For 12 crystals that contain strontium we compute the elastic constant C11, mean nearest-neighbour distance and bulk modulus with SevenNet-0, using SevenNet, and collect the results in the table below. We derive the mean atomic mass from the formula alone, not from the calculations.

```
crystal                    C11 (GPa)  mean atomic mass (u)  mean nearest-neighbour distance (Å)  bulk modulus (GPa)
SrMoSnO6 (P312)                161.9                    44                                2.040               78.99
SrLaTiAlO6 (F-43m)             291.5                    40                                2.083              177.83
SrZrRu2O6 (Fm-3m)              269.6                    48                                2.126              201.86
SrSnO3 (cubic perovskite)      258.7                    51                                2.227              137.13
Sr2HfPbO6 (P4/mmm)             225.8                    66                                2.254              130.59
SrCaCo8Sn4 (I422)              110.0                    77                                2.555               81.57
Sr2NF (R-3m)                   100.9                    52                                2.636               55.75
CsSrH3 (cubic perovskite)       49.0                    45                                2.659               21.13
SrCaPd8Sn4 (I422)              124.2                   104                                2.794              106.59
SrMnAgAs2 (I-4m2)               85.9                    80                                2.798               55.53
SrCa6Si (P4/mmm)                20.6                    45                                3.500               16.71
K2Ba3Sr3 (R3m)                  29.3                    94                                4.170               16.38
```

Crystals with a higher elastic constant C11 mostly have a higher bulk modulus as well. Compare SrMoSnO6 with SrCaCo8Sn4. The elastic constant C11 of SrMoSnO6 is higher (161.9 GPa against 110.0 GPa), while its bulk modulus is lower (78.99 GPa against 81.57 GPa).